**Mean nearest-neighbour distance and density across crystals that contain lead, calculated values**

The table below lists the mean nearest-neighbour distance and density of 10 crystals that contain lead, which I calculated with PBE in VASP 6.6.1. Unlike the calculated columns, the mean atomic mass needs nothing beyond the formula.

| crystal | mean atomic mass (u) | mean nearest-neighbour distance (Å) | density (g/cm³) |
|---|---|---|---|
| ZnPb3 (I4/mmm) | 171.74 | 3.417 | 9.93 |
| SnPb4Se5 (I4/mmm) | 134.24 | 3.071 | 7.52 |
| ZnPb2Te2S (P3m1) | 127.84 | 2.800 | 5.89 |
| Ge3Sn2Pb3 (Pm) | 134.61 | 2.769 | 6.53 |
| HgPbS2 (P3m1) | 117.98 | 2.664 | 6.24 |
| Zn3Pb3Se4S2 (P4mm) | 99.81 | 2.559 | 6.62 |
| Si2Ge4SnPb (Pm) | 84.07 | 2.500 | 5.31 |
| Zr2HfPb3O9 (Amm2) | 75.10 | 2.115 | 8.40 |
| Pb2As2O7 (Fd-3m) | 61.48 | 2.050 | 7.86 |
| HfFe2PbO6 (R3) | 59.34 | 2.023 | 8.03 |

No crystal in the table exceeds ZnPb3 in mean nearest-neighbour distance (3.417 Å), and none falls below HfFe2PbO6 (2.023 Å). The data show a positive link between mean atomic mass and mean nearest-neighbour distance, although some crystals may not follow it. An example against the trend: Ge3Sn2Pb3 has a higher mean atomic mass than SnPb4Se5, 134.61 u compared with 134.24 u, and still a smaller mean nearest-neighbour distance, 2.769 Å compared with 3.071 Å.